Calculated Debye temperature and Poisson's ratio for 16 crystals that contain zirconium follow. Method: PET-MAD-S 1.6, program: UPET 0.3.1.

```
crystal      structure  elastic Debye temperature (K)  Poisson's ratio
ZrTi2VC4          Pmmm                         816.92             0.22
ZrHfB4            Immm                         731.11             0.11
Zr2HfAl2N5        R-3m                         636.47             0.24
ZrWMo2N4          P2/m                         619.75             0.25
Zr4Hf2CN5         C2/m                         564.88             0.22
Zr4Hf4C3N5          Cm                         557.85             0.21
ZrHfCN           P-6m2                         538.70             0.23
Li2ZrWO6            R3                         537.87             0.23
Zr4Si7Ge            Cm                         528.02             0.19
Zr3Hf3C5N         P31m                         524.19             0.24
ZrTa4W3C8          R3m                         484.53             0.28
Zr2HfTa2N5        R-3m                         458.00             0.30
ZrTiPd2Sn2       P-4m2                         318.88             0.30
ZrNbMo2           P2/m                         312.53             0.34
ZrZnCu2Se3S         P1                         216.89             0.38
ZrHfRe4         P6_3mc                         205.67             0.38
```

ZrTi2VC4 has the highest Debye temperature, 816.92 K. ZrHfRe4 has the lowest, 205.67 K. In most pairs of crystals, the one with the higher Poisson's ratio has the lower Debye temperature. An exception: Zr2HfAl2N5 has a higher Poisson's ratio than Zr4Si7Ge (0.24, 0.19), while its Debye temperature of 636.47 K is higher than the 528.02 K of Zr4Si7Ge. The same break in the trend shows for ZrWMo2N4 and Li2ZrWO6. The Poisson's ratio of ZrWMo2N4 is higher, 0.25 against 0.23, while its Debye temperature (619.75 K) is higher than that of Li2ZrWO6 (537.87 K).